**Values of density and band gap for crystals of space group Cm**

Here you'll find 13 crystals of space group Cm. For each, the density and band gap were calculated with PBE in VASP 6.6.1.

| crystal | density (g/cm³) | band gap (eV) |
|---|---|---|
| Al3InP4 | 3.00 | 1.68 |
| Mg2Zn2H5F3 | 3.22 | 2.37 |
| Zn5CdS6 | 4.14 | 1.77 |
| Sc2GeSnO7 | 4.30 | 3.38 |
| MgZrO3 | 4.40 | 3.03 |
| Rb6AlTlO6 | 4.48 | 1.37 |
| Zn5Se2S3 | 4.49 | 1.54 |
| AlIn2Sb2As | 4.98 | 0.00 |
| Zn4CdO5 | 5.71 | 0.32 |
| GeSnSb2Te5 | 5.94 | 0.00 |
| GaIn3Bi4 | 6.74 | 0.00 |
| GeSn2Pb3 | 6.80 | 0.00 |
| TaNb2AlCo8 | 9.73 | 0.00 |

On the whole, a higher density goes along with a smaller band gap in this table. Compare Sc2GeSnO7 with Al3InP4. Although the density of Sc2GeSnO7 is higher (4.30 g/cm³ against 3.00 g/cm³), its band gap is larger, at 3.38 eV against 1.68 eV. MgZrO3 breaks the pattern too when set against Zn5CdS6. Its density is higher (4.40 g/cm³ compared with 4.14 g/cm³), but the band gap of MgZrO3 (3.03 eV) is larger than that of Zn5CdS6 (1.77 eV). The highest density in the table belongs to TaNb2AlCo8, at 9.73 g/cm³, and the lowest density belongs to Al3InP4, at 3.00 g/cm³.